**Germanium-doped crystals: substitution energy and distance to the site's neighbours**

The table below lists substitution energy and distance to the site's neighbours for 10 germanium-doped crystals, all calculated with SevenNet-l3i5 in SevenNet.

```
crystal    crystal structure                      defect  substitution energy (eV)  mean distance to neighbours (Å)
NaBi2            cubic Laves  Ge-doped, cell of 24 atoms                     0.148                           3.0324
TlBi2                 P6/mmm  Ge-doped, cell of 36 atoms                     0.682                           3.7298
Al5Cu                  P-3m1  Ge-doped, cell of 24 atoms                     0.335                           2.7963
AlGa2Sb3                  Cm  Ge-doped, cell of 24 atoms                     0.707                           2.7230
Cs3Sb2Br9              P-3m1  Ge-doped, cell of 28 atoms                     0.403                           2.7371
AlF3                    Cmcm  Ge-doped, cell of 24 atoms                     6.143                           1.9769
Y2C3N6                  C2/m  Ge-doped, cell of 33 atoms                     3.045                           1.6980
InSb             zinc blende  Ge-doped, cell of 32 atoms                     0.407                           2.6899
Ga3Sb2As                Imm2  Ge-doped, cell of 30 atoms                     0.797                           2.6704
Ti3Al               P6_3/mmc  Ge-doped, cell of 24 atoms                    -0.636                           2.8381
```

By and large, the distance to the site's neighbours is smaller for crystals whose substitution energy is higher. An exception shows up with Ge-doped TlBi2, whose substitution energy of 0.682 eV is higher than that of Ge-doped Al5Cu (0.335 eV). Its distance to the site's neighbours, 3.7298 Å, is nonetheless larger than the 2.7963 Å of Ge-doped Al5Cu. Of all entries, Ge-doped TlBi2 shows the largest distance to the site's neighbours, 3.7298 Å, and Ge-doped Y2C3N6 the smallest, 1.6980 Å. All defects here are neutral, with energies given for atoms exchanged with the pure elements.